Using VASP 6.6.1 with LDA+SOC, we computed the density and volume per atom of 11 elemental crystals. The results are listed in the table.

```
crystal,structure,density (g/cm³),volume per atom (Å³)
Ba,fcc,4.1,55.95
Ag,Pm-3m,9.7,18.55
Pb,diamond,8.6,40.07
Ge,fcc,6.7,18.11
Pd,fcc,12.5,14.16
Au,diamond,12.5,26.19
Pb,bcc,11.8,29.06
Nb,Pm-3m,8.2,18.93
Tc,fcc,11.6,13.85
Cr,bcc,8.0,10.84
Ir,hcp,22.7,14.06
```

Ir came out with the highest density, 22.7 g/cm³, and Ba with the lowest density, 4.1 g/cm³. Sorting the crystals by density did not bring them into any recognisable order of volume per atom. The density was found by dividing the mean atomic mass by the volume per atom. With the mass in u and the volume in Å³, the result was multiplied by 1.6605 to give g/cm³.